Crystals of two elements: minimum direct gaps

The table below lists the minimum direct gaps of 18 crystals of two elements, calculated with PBE+D2 in Quantum ESPRESSO 7.5. The geometries were not optimized with the present method. They had been relaxed with PBE in advance. The column for mean atomic mass requires no calculation, since it is determined by the chemical formula.

| crystal | structure | mean atomic mass (u) | minimum direct gap (eV) |
|---|---|---|---|
| ZnTe | P6_3mc | 96 | 1.10 |
| InS | Pnnm | 73 | 1.71 |
| SiSn | zinc blende | 73 | 0.37 |
| RuSi | P2_13 | 65 | 0.32 |
| SiGe | Pm | 50 | 0.38 |
| ZnS | P6_3mc | 49 | 2.02 |
| GaN | zinc blende | 42 | 1.58 |
| GaN | NiAs type | 42 | 1.33 |
| Ga2O3 | R-3c | 37 | 2.61 |
| GeO2 | rutile | 35 | 1.18 |
| GeO2 | P6_222 | 35 | 3.10 |
| Si13Ge | R3m | 31 | 1.34 |
| Sc2O3 | R-3c | 28 | 4.26 |
| TiO2 | P6_222 | 27 | 3.43 |
| Si3N4 | Fd-3m | 20 | 3.38 |
| Si3N4 | P31c | 20 | 4.73 |
| SiO2 | Cc | 20 | 5.57 |
| SiO2 | fluorite | 20 | 2.05 |

The minimum direct gap and the mean atomic mass show a broad tendency to run in opposite directions. Crystals with a larger minimum direct gap mostly have a lower mean atomic mass. Against this tendency, ZnS has a larger minimum direct gap than GeO2 (rutile) (2.02 eV and 1.18 eV) but a higher mean atomic mass (49 u and 35 u). Averaged over the 7 crystals that contain oxygen, the minimum direct gap is 3.17 eV. The average for the other crystals is 1.66 eV. The minimum direct gap ranges from 0.32 eV for RuSi to 5.57 eV for SiO2 (Cc).